For 15 point defects in crystals that contain cobalt, the table gives the outward shift of the neighbours and maximum shift of a host atom as obtained from SevenNet-l3i5 calculations carried out with SevenNet 0.13.0.

```
crystal     crystal structure                                                                      defect  mean outward shift of neighbours (Å)  max. shift of a host atom (Å)
ScTiCo4                 F-43m                                                Ti vacancy, cell of 23 atoms                                -0.004                           0.33
HfCo2             cubic Laves                                         Co-on-Hf antisite, cell of 24 atoms                                -0.058                           0.28
FeCo                CsCl type                                                Fe vacancy, cell of 31 atoms                                -0.158                           0.16
TaNbCo6                 Fm-3m                                         Ta-on-Co antisite, cell of 32 atoms                                 0.064                           0.17
TiCoSb                    R3m  Co-on-Sb antisite, −2% biaxial strain in the (111) plane, cell of 24 atoms                                -0.074                           0.11
MnGaCo2               Heusler                                                Mn vacancy, cell of 31 atoms                                -0.020                           0.02
Fe7Co                   Im-3m                        Fe vacancy (next to 2 Co and 6 Fe), cell of 31 atoms                                -0.020                           0.05
VCoNiSi3                  R3m                  Si-on-Co antisite (next to 7 Si and 1 V), cell of 36 atoms                                 0.136                           0.18
Co2SiGe                  P2_1           Co-on-Si antisite (next to 7 Co, 3 Ge and 3 Si), cell of 32 atoms                                -0.002                           0.22
Al6CoCu2Ag               P3m1                 Co-on-Cu antisite (next to 8 Al and 3 Co), cell of 30 atoms                                -0.055                           0.13
CoMoTeO6                    –                                         Co vacancy, sheet, cell of 35 atoms                                 0.166                           0.30
Al4CoCu2Ir               Cmm2                                         Ir-on-Cu antisite, cell of 32 atoms                                 0.016                           0.07
CoRuSi2                  P2_1                                                Co vacancy, cell of 31 atoms                                -0.005                           0.08
CoNiSi4                  R-3m                                                Co vacancy, cell of 23 atoms                                -0.056                           0.10
VCoSi            half-Heusler                                          Co-on-V antisite, cell of 24 atoms                                 0.004                           0.05
```

The outward shift of the neighbours ranges from -0.158 Å for the Fe vacancy in FeCo to 0.166 Å for the Co vacancy in CoMoTeO6. Knowing the outward shift of the neighbours of a crystal in this table tells us little about its maximum shift of a host atom.